**Computed density and volume per atom for crystals of space group R-3m that contain oxygen**

We ran r2SCAN in VASP on 9 crystals of space group R-3m that contain oxygen. What came out is the density and volume per atom you see in the table. Everything is calculated except the mean atomic mass. That one you read off the formula.

| crystal | density (g/cm³) | volume per atom (Å³) | mean atomic mass (u) |
|---|---|---|---|
| TiO2 | 2.5 | 17.71 | 26.62 |
| MgO2 | 3.1 | 9.95 | 18.77 |
| ScHO2 | 3.2 | 10.06 | 19.49 |
| MnO | 6.2 | 9.47 | 35.47 |
| SnO2 | 6.4 | 13.01 | 50.24 |
| CoO | 6.6 | 9.37 | 37.47 |
| ZnO | 6.9 | 9.78 | 40.69 |
| KTaO3 | 7.0 | 12.69 | 53.61 |
| VPtO2 | 10.8 | 10.72 | 69.51 |

Compare the volume per atom with the mean atomic mass. There's no clear pattern in this table. For the volume per atom, the two ends are TiO2 at 17.71 Å³ and CoO at 9.37 Å³.